# Calculated density, volume per atom and minimum direct gap of crystals of space group Pm that contain oxygen

For 10 crystals of space group Pm that contain oxygen, the density, volume per atom and minimum direct gap were computed with PBEsol. The program used was VASP. The table summarises the results. We should point out that the mean atomic mass is simply obtained from the formula and was not calculated.

```json
[
  {"crystal": "Zr2SiGeO8", "density (g/cm³)": 5.3, "volume per atom (Å³)": 10.7, "minimum direct gap (eV)": 2.318, "mean atomic mass (u)": 34},
  {"crystal": "ZrHf2SnO8", "density (g/cm³)": 8.3, "volume per atom (Å³)": 11.5, "minimum direct gap (eV)": 3.041, "mean atomic mass (u)": 58},
  {"crystal": "LaYH2O4", "density (g/cm³)": 5.1, "volume per atom (Å³)": 11.9, "minimum direct gap (eV)": 4.008, "mean atomic mass (u)": 37},
  {"crystal": "BaCaTi2O6", "density (g/cm³)": 5.0, "volume per atom (Å³)": 12.2, "minimum direct gap (eV)": 2.269, "mean atomic mass (u)": 37},
  {"crystal": "RbLiH2O2", "density (g/cm³)": 2.5, "volume per atom (Å³)": 13.7, "minimum direct gap (eV)": 2.992, "mean atomic mass (u)": 21},
  {"crystal": "TaNbBi2O8", "density (g/cm³)": 8.2, "volume per atom (Å³)": 13.9, "minimum direct gap (eV)": 2.523, "mean atomic mass (u)": 68},
  {"crystal": "BaCaHf2O6", "density (g/cm³)": 7.5, "volume per atom (Å³)": 14.0, "minimum direct gap (eV)": 3.763, "mean atomic mass (u)": 63},
  {"crystal": "BaCaZr2O6", "density (g/cm³)": 5.3, "volume per atom (Å³)": 14.4, "minimum direct gap (eV)": 3.393, "mean atomic mass (u)": 46},
  {"crystal": "La2LuScO6", "density (g/cm³)": 6.2, "volume per atom (Å³)": 16.0, "minimum direct gap (eV)": 3.610, "mean atomic mass (u)": 59},
  {"crystal": "LiNbBi2O6", "density (g/cm³)": 6.3, "volume per atom (Å³)": 16.1, "minimum direct gap (eV)": 2.727, "mean atomic mass (u)": 61}
]
```

The minimum direct gap ranges from 2.269 eV for BaCaTi2O6 to 4.008 eV for LaYH2O4. For the crystals listed, minimum direct gap and volume per atom appear to be unrelated. The series BaCaTi2O6 2.269 eV, BaCaZr2O6 3.393 eV, BaCaHf2O6 3.763 eV is instructive. Only one element changes, moving down a group of the periodic table, and the minimum direct gap rises at every step. These results do not settle whether each crystal can be made in practice. Some of the crystals considered here exist only on paper.